## Calculated elastic constant C11 and mean nearest-neighbour distance of crystals of space group I-42d

For each of 7 crystals of space group I-42d, the elastic constant C11 and mean nearest-neighbour distance given in the table were obtained from PET-MAD-S 1.6 calculations carried out with UPET.

| crystal | C11 (GPa) | mean nearest-neighbour distance (Å) |
|---|---|---|
| CuSiP2 | 112.91 | 2.25 |
| AgGaS2 | 84.09 | 2.36 |
| SiSnP2 | 103.29 | 2.39 |
| SiPbP2 | 124.60 | 2.43 |
| GaAgSe2 | 72.11 | 2.48 |
| TlAgS2 | 60.64 | 2.55 |
| YCuTe2 | 52.32 | 2.70 |

The largest mean nearest-neighbour distance in the table belongs to YCuTe2, with 2.70 Å. At the other end of the range lies CuSiP2, with 2.25 Å. On the whole, a larger mean nearest-neighbour distance is accompanied by a lower elastic constant C11. One departure from the trend concerns SiPbP2 and AgGaS2. With 2.43 Å against 2.36 Å, SiPbP2 has the larger mean nearest-neighbour distance, but its elastic constant C11 (124.60 GPa) is higher than that of AgGaS2 (84.09 GPa).